### Computed gap between filled and empty levels and maximum atomic spin moment of point defects in crystals that contain sulfur

The table below lists the gap between filled and empty levels and maximum atomic spin moment of 9 point defects in crystals that contain sulfur. I calculated all values with LDA in VASP 6.6.1.

<table>
<tr><th>crystal</th><th>crystal structure</th><th>defect</th><th>gap between filled and empty levels (eV)</th><th>max. spin moment of an atom (μB)</th></tr>
<tr><td>MoS2</td><td>–</td><td>8.33% Fe, sheet</td><td>0.000</td><td>0.97</td></tr>
<tr><td>ZnAlInS4</td><td>I-4</td><td>Ge-doped, cell of 35 atoms</td><td>0.000</td><td>0.17</td></tr>
<tr><td>W2MoS6</td><td>–</td><td>W-on-S antisite (next to 3 W), sheet, cell of 27 atoms</td><td>0.050</td><td>0.97</td></tr>
<tr><td>SnS2</td><td>CdI2 type</td><td>Be-doped, cell of 27 atoms</td><td>0.000</td><td>0.00</td></tr>
<tr><td>WS2</td><td>–</td><td>W-on-S antisite, sheet, cell of 36 atoms</td><td>0.102</td><td>1.22</td></tr>
<tr><td>K2PtS2</td><td>Immm</td><td>Fe-doped, cell of 35 atoms</td><td>0.381</td><td>1.75</td></tr>
<tr><td>CdS</td><td>wurtzite</td><td>25% Mn</td><td>0.062</td><td>4.21</td></tr>
<tr><td>ZrS2</td><td>–</td><td>S vacancy, sheet, cell of 35 atoms</td><td>0.000</td><td>0.00</td></tr>
<tr><td>S</td><td>P3_121</td><td>Br-doped, +1.5% biaxial strain in the (0001) plane, cell of 24 atoms</td><td>0.226</td><td>0.24</td></tr>
</table>

Crystals with a larger maximum atomic spin moment mostly have a larger gap between filled and empty levels as well. Compare CdS with 25% Mn with Br-doped S. Although CdS with 25% Mn has the larger maximum atomic spin moment, 4.21 μB against 0.24 μB, its gap between filled and empty levels of 0.062 eV is smaller than that of Br-doped S, 0.226 eV.